For 13 crystals that contain tantalum, the shear modulus, density and volume per atom were calculated at the PET-OMAD-S level using UPET 0.3.1. The results are collected in the following table. The mean atomic mass is not a result of the calculations. It follows directly from the chemical formula.

\begin{tabular}{lrrrr}
\hline
crystal & shear modulus (GPa) & mean atomic mass (u) & density (g/cm³) & volume per atom (Å³) \\
\hline
ScTa3Re2 (Imm2) & 69 & 160 & 15.031 & 17.68 \\
Ta6VC7 (Immm) & 161 & 87 & 13.566 & 10.67 \\
ScTaNb2Re2 (Imm2) & 60 & 131 & 12.341 & 17.58 \\
HfTa2Nb2C5 (P-1) & 154 & 79 & 11.659 & 11.20 \\
Ta2Nb2CN3 (Cmm2) & 189 & 75 & 11.573 & 10.79 \\
TaWSi2Ge2 (C2/m) & 133 & 94 & 10.708 & 14.63 \\
TaSb2 (C2/m) & 72 & 141 & 10.610 & 22.15 \\
TaNbSb2 (Cm) & 65 & 129 & 10.365 & 20.72 \\
TaNb3N4 (C2) & 190 & 64 & 10.028 & 10.67 \\
TaNbW2Si8 (Cmmm) & 138 & 72 & 8.642 & 13.87 \\
TaV3C4 (Cmmm) & 173 & 48 & 8.487 & 9.34 \\
Ta3Al3N8 (R-3m) & 110 & 53 & 8.077 & 10.81 \\
LaTaO4 (C2/c) & 42 & 64 & 7.635 & 13.91 \\
\hline
\end{tabular}

The shear modulus is highest for TaNb3N4 and lowest for LaTaO4, at 190 GPa and 42 GPa respectively. Crystals with a higher shear modulus tend to have a smaller volume per atom. Compare TaSb2 and LaTaO4: the shear modulus is 72 GPa for TaSb2 and 42 GPa for LaTaO4, so TaSb2 has the higher shear modulus. Its volume per atom, however, is larger: 22.15 Å³ against 13.91 Å³.